### Calculated values of Debye temperature and Young's modulus for crystals that contain nickel

The following table reports calculated Debye temperature and Young's modulus for 11 crystals that contain nickel, obtained with MACE-MPA-0 in MACE.

```
crystal           structure  elastic Debye temperature (K)  Young's modulus (GPa)
Fe2CoNi3Pt2            Pmmm                          410.1                  259.0
GdNiBi         half-Heusler                          252.1                  122.0
Ni3IrSi8               Cmmm                          373.6                  116.2
NiPd2Sn4                 Cm                          235.1                   85.9
Ni2SiGe              P2_1/c                          427.0                  166.6
Ni3Ru4               I4/mmm                          485.0                  321.9
Fe3CoNi4Pd4            Pmm2                          418.9                  216.1
Cd3Ni2AgPtSn3            Pm                          203.5                   68.0
Mn2ZnNi4Ge             C2/m                          382.4                  153.1
Fe4Ni                  R-3m                          454.0                  199.9
NiCu2Ag                 R3m                          312.1                  120.0
```

In general, the Debye temperature increases with the Young's modulus, so that a higher Young's modulus mostly goes along with a higher Debye temperature. Comparing Fe2CoNi3Pt2 and Ni2SiGe shows a deviation from this behaviour, since Fe2CoNi3Pt2 combines a higher Young's modulus (259.0 GPa against 166.6 GPa) with a Debye temperature that is lower (410.1 K against 427.0 K). Of all entries, the Young's modulus is highest for Ni3Ru4, at 321.9 GPa, and lowest for Cd3Ni2AgPtSn3, at 68.0 GPa. Separating the 3 crystals that contain iron from the rest gives mean values of the Young's modulus of 225.0 GPa and 144.2 GPa, respectively.